The table below gives calculated density of states near the Fermi level, elastic constant C13 and Young's modulus for 7 crystals of space group P6_3mc, obtained with PBEsol as implemented in VASP 6.6.1. Unlike the other columns, the mean atomic mass comes straight from the composition and involves no calculation of the crystal.

```
crystal  DOS within 0.2 eV of the Fermi level (states/eV per atom)  mean atomic mass (u)  C13 (GPa)  Young's modulus (GPa)
TaNiGe                                                         0.5                   104        121                 239.61
HfNiGe                                                         0.2                   103         97                 235.84
NbNiGe                                                         0.6                    75        123                 232.73
ZrNiGe                                                         0.3                    74         97                 227.20
BeAuSb                                                         0.1                   109         42                  65.71
BeAgSb                                                         0.1                    80         29                  61.38
LiTlGe                                                         0.2                    95         20                  49.58
```

Sorting the table by elastic constant C13 shows that the Young's modulus is mostly higher where the elastic constant C13 is higher, though not in every case. NbNiGe and TaNiGe go against this tendency. The elastic constant C13 of NbNiGe is higher (123 GPa compared with 121 GPa), but its Young's modulus, at 232.73 GPa, is lower than the 239.61 GPa of TaNiGe.